We calculated the maximum shift of a host atom, outward shift of the neighbours and defect formation energy of 12 point defects in crystals that contain gallium. The method was PBEsol, and the program was GPAW 26.7.0.

| crystal | crystal structure | defect | max. shift of a host atom (Å) | mean outward shift of neighbours (Å) | defect formation energy (eV) |
|---|---|---|---|---|---|
| GaInAu | half-Heusler | Ga-on-In antisite, cell of 24 atoms | 0.104 | -0.10 | 0.0 |
| Ga2TeS2 | I4_1md | Te-on-S antisite, cell of 30 atoms | 0.132 | 0.04 | 0.9 |
| Ga3AlAs4 | Amm2 | As-on-Al antisite, cell of 32 atoms | 0.138 | 0.12 | 2.3 |
| Ga3Sb2As | I-4m2 | Sb-on-Ga antisite (next to 4 Sb), cell of 30 atoms | 0.254 | 0.25 | 1.9 |
| Ti2Ga | P6_3/mmc | Ti vacancy (14-fold site), cell of 35 atoms | 0.267 | -0.02 | 1.7 |
| Zn2GaCuS4 | I-42m | Ga-on-Cu antisite, cell of 32 atoms | 0.324 | 0.13 | 1.8 |
| Hf5Ga3 | P6_3/mcm | Hf vacancy (15-fold site), cell of 31 atoms | 0.360 | -0.02 | 2.9 |
| GaSb | wurtzite | Ga vacancy, cell of 35 atoms | 0.423 | -0.32 | 1.6 |
| Ga6SbAs5 | Cm | As vacancy (site 1 of 5), cell of 23 atoms | 0.547 | -0.16 | 2.6 |
| Ga5CuSe8 | P-42m | Se vacancy (next to 3 Ga), cell of 27 atoms | 0.698 | -0.35 | 2.5 |
| LiGaS2 | P3m1 | Ga vacancy, cell of 35 atoms | 0.747 | -0.19 | 4.2 |
| GaInAs2 | R3m | As vacancy (next to 3 Ga and 1 In), cell of 27 atoms | 1.040 | -0.18 | 2.9 |

The maximum shift of a host atom ranges from 0.104 Å for the Ga-on-In antisite in GaInAu to 1.040 Å for the As vacancy in GaInAs2. In most cases, a crystal with a higher defect formation energy also has a larger maximum shift of a host atom. This is a tendency, not a law. Among the departures from this tendency is the As-on-Al antisite in Ga3AlAs4. Its defect formation energy of 2.3 eV exceeds the 1.6 eV of the Ga vacancy in GaSb, whereas its maximum shift of a host atom (0.138 Å) is smaller than the 0.423 Å found for the Ga vacancy in GaSb. These are neutral defects. The energies are given for atoms exchanged with the pure elements.